### Crystals of space group R32: maximum zone-centre phonon frequency without LO shift, elastic constant C13, elastic constant C33 and elastic constant C12

This table gives 6 crystals of space group R32 with their maximum zone-centre phonon frequency without LO shift, elastic constant C13, elastic constant C33 and elastic constant C12, calculated in MACE 0.3.16 with MACE-MPA-0.

| crystal | max. phonon at Γ, no LO shift (cm⁻¹) | C13 (GPa) | C33 (GPa) | C12 (GPa) |
|---|---|---|---|---|
| AlGaSe3 | 265 | 39 | 115.05 | 59.5 |
| SrGeS3 | 331 | 39 | 67.16 | 61.1 |
| AlGaS3 | 350 | 53 | 156.61 | 77.7 |
| Ni5Sn | 260 | 105 | 293.95 | 150.3 |
| CuSnO3 | 582 | 112 | 232.95 | 157.1 |
| AlGaO3 | 685 | 123 | 372.55 | 166.2 |

Elastic constant C12 tends to be higher where elastic constant C13 is higher.